Work function and mean nearest-neighbour distance for a set of films that contain nickel

The table below gives the calculated work function and mean nearest-neighbour distance of 14 films that contain nickel, obtained with r2SCAN in VASP 6.6.1.

```
crystal         crystal structure    film  work function (eV)  mean nearest-neighbour distance (Å)
NiCuSb2(10-10)              P-3m1   7.0 Å                4.82                                2.507
NiPdSiGe(100)              Pmn2_1   8.3 Å                4.67                                2.330
Al3NiCu(11-20)              P-3m1   6.1 Å                4.79                                2.410
Ni3Sn4(110)                  C2/m   7.6 Å                4.61                                2.528
AlNi(100)                    C2/m  21.4 Å                4.54                                2.430
NiAg(11-20)               WC type   4.0 Å                4.37                                2.481
Ni2Cu5(001)                  C2/m  14.9 Å                4.67                                2.467
NiS(11-20)                    R3m   9.4 Å                5.51                                2.194
NiPdSi2(110)                 Pmm2   9.1 Å                4.78                                2.342
NiW(110)                   P4/mmm   5.6 Å                4.31                                2.558
Al5Ni(001)                   P2/m   6.6 Å                4.13                                2.648
In2Ni3Sb2(001)               C2/m   5.0 Å                4.31                                2.549
NiCu2Ag(110)                 P4mm   7.6 Å                4.59                                2.443
NiIrSi4(11-20)               R-3m   7.8 Å                5.07                                2.360
```

The largest mean nearest-neighbour distance belongs to Al5Ni(001) (2.648 Å), the smallest mean nearest-neighbour distance to NiS(11-20) (2.194 Å). On the whole, the work function is smaller where the mean nearest-neighbour distance is larger. One exception is NiCuSb2(10-10), whose mean nearest-neighbour distance of 2.507 Å is larger than the 2.430 Å of AlNi(100), whilst its work function, 4.82 eV, is larger than 4.54 eV.